Using VASP with MS2, we computed the band gaps of 18 crystals that contain selenium. The table gives the values. Structure relaxation had been done in advance, with r2SCAN+D3(BJ). We did not compute the mean atomic mass. It was obtained from the chemical formula. Some of these crystals exist only on paper, and calculations of this kind do not tell whether they can be made.

```json
[
  {"crystal": "MoTeSe (R3m)", "band gap (eV)": 0.79, "mean atomic mass (u)": 101},
  {"crystal": "Re2W2Se7S (P3m1)", "band gap (eV)": 0.00, "mean atomic mass (u)": 110},
  {"crystal": "Ga2TeSe (P3m1)", "band gap (eV)": 0.83, "mean atomic mass (u)": 87},
  {"crystal": "HfTeSe (C2/m)", "band gap (eV)": 0.00, "mean atomic mass (u)": 128},
  {"crystal": "Y2Bi2Te3Se3 (Cm)", "band gap (eV)": 1.11, "mean atomic mass (u)": 122},
  {"crystal": "CuBiSeCl2 (Cmcm)", "band gap (eV)": 0.82, "mean atomic mass (u)": 84},
  {"crystal": "Re2Mo2Se7S (P3m1)", "band gap (eV)": 0.00, "mean atomic mass (u)": 96},
  {"crystal": "ZrHf4Se10 (C2/m)", "band gap (eV)": 0.60, "mean atomic mass (u)": 106},
  {"crystal": "W2MoTe3Se3 (Cm)", "band gap (eV)": 0.92, "mean atomic mass (u)": 120},
  {"crystal": "NbSe2 (P6_3/mmc)", "band gap (eV)": 0.00, "mean atomic mass (u)": 84},
  {"crystal": "WMo2Te3Se3 (Cm)", "band gap (eV)": 0.86, "mean atomic mass (u)": 111},
  {"crystal": "HfSe2 (CdI2 type)", "band gap (eV)": 0.64, "mean atomic mass (u)": 112},
  {"crystal": "W4Se5S3 (Pm)", "band gap (eV)": 1.05, "mean atomic mass (u)": 102},
  {"crystal": "W2Mo2SeS7 (Pm)", "band gap (eV)": 0.97, "mean atomic mass (u)": 72},
  {"crystal": "Hf2Te3Se (Cm)", "band gap (eV)": 0.00, "mean atomic mass (u)": 136},
  {"crystal": "NbMoSe4 (P-6m2)", "band gap (eV)": 0.00, "mean atomic mass (u)": 84},
  {"crystal": "HfTaSnSe6 (P3m1)", "band gap (eV)": 0.00, "mean atomic mass (u)": 106},
  {"crystal": "GaIn3Se2S2 (R3m)", "band gap (eV)": 0.84, "mean atomic mass (u)": 80}
]
```

The band gap did not follow the mean atomic mass in any clear way here. Re2W2Se7S and HfSe2 had nearly the same mean atomic mass (110 u and 112 u) but clearly different band gaps (0.00 eV and 0.64 eV).